## Crystals with the cubic perovskite structure that contain fluorine: volume per atom and minimum direct gap

WC calculations in SIESTA 5.4.2 gave the volume per atom and minimum direct gap listed here for 6 crystals with the cubic perovskite structure that contain fluorine. The column of mean atomic mass is taken from the formula alone.

```json
[
  {"crystal": "CsSnF3", "mean atomic mass (u)": 62, "volume per atom (Å³)": 20.7, "minimum direct gap (eV)": 1.350},
  {"crystal": "CsPbF3", "mean atomic mass (u)": 79, "volume per atom (Å³)": 22.7, "minimum direct gap (eV)": 2.757},
  {"crystal": "CsHgF3", "mean atomic mass (u)": 78, "volume per atom (Å³)": 18.6, "minimum direct gap (eV)": 3.045},
  {"crystal": "CsSrF3", "mean atomic mass (u)": 56, "volume per atom (Å³)": 21.3, "minimum direct gap (eV)": 6.396},
  {"crystal": "LiMgF3", "mean atomic mass (u)": 18, "volume per atom (Å³)": 11.8, "minimum direct gap (eV)": 6.417},
  {"crystal": "CsCaF3", "mean atomic mass (u)": 46, "volume per atom (Å³)": 17.8, "minimum direct gap (eV)": 7.229}
]
```

The volume per atom ranges from 11.8 Å³ for LiMgF3 to 22.7 Å³ for CsPbF3. Crystals with a larger volume per atom mostly have a higher mean atomic mass as well. Compare CsSrF3 and CsHgF3: the volume per atom is 21.3 Å³ against 18.6 Å³, so larger for CsSrF3, but the mean atomic mass of CsSrF3, 56 u, is lower than the 78 u of CsHgF3.